# Crystals of space group I4_1md: elastic constant C44, elastic constant C12 and longitudinal speed of sound

The table below holds the elastic constant C44, elastic constant C12 and longitudinal speed of sound for 10 crystals of space group I4_1md. All values are computed with PET-MAD-S 1.6 in UPET 0.3.1.

| crystal | C44 (GPa) | C12 (GPa) | longitudinal speed of sound (km/s) |
|---|---|---|---|
| Ga2TeSe2 | 19.7 | 13.5 | 3.22 |
| Ga2TeS2 | 23.7 | 14.4 | 3.82 |
| B2TeS2 | 64.8 | 21.7 | 6.17 |
| LuAgSeS | 22.0 | 47.3 | 3.94 |
| TaAs | 81.9 | 107.4 | 4.72 |
| TaP | 97.0 | 128.4 | 5.18 |
| MoP | 111.2 | 133.0 | 6.84 |
| NbN | 194.8 | 145.4 | 8.46 |
| TaSi | 112.9 | 164.8 | 5.38 |
| WP | 106.7 | 209.2 | 5.72 |

I find the highest longitudinal speed of sound for NbN (8.46 km/s) and the lowest longitudinal speed of sound for Ga2TeSe2 (3.22 km/s). On the whole, a higher elastic constant C44 goes with a higher longitudinal speed of sound in this table. This does not hold for TaP and B2TeS2: TaP has the higher elastic constant C44 of the two, 97.0 GPa against 64.8 GPa, and still the lower longitudinal speed of sound, 5.18 km/s against 6.17 km/s. The mean longitudinal speed of sound comes to 4.40 km/s over the 3 crystals that contain tellurium, and to 5.75 km/s over all others.